## A table of lattice parameter a and Young's modulus for crystals with the zinc-blende structure

Here, 8 crystals with the zinc-blende structure are listed with their lattice parameter a and Young's modulus. Each value was computed with SevenNet-l3i5+D3(BJ) in SevenNet.

| crystal | a (Å) | Young's modulus (GPa) |
|---|---|---|
| ZnO | 4.595 | 102.45 |
| MgSe | 5.918 | 42.09 |
| BeSe | 5.118 | 106.95 |
| GaN | 4.518 | 228.39 |
| HgSe | 6.191 | 29.03 |
| CdSe | 6.126 | 34.12 |
| SiC | 4.347 | 312.50 |
| ZnSe | 5.666 | 57.89 |

Crystals with a higher Young's modulus tend to have a smaller lattice parameter a. This is a general trend and not a strict rule. Comparing BeSe and ZnO shows an exception. The Young's modulus is higher for BeSe (106.95 GPa) than for ZnO (102.45 GPa). The lattice parameter a, however, is larger for BeSe (5.118 Å) than for ZnO (4.595 Å).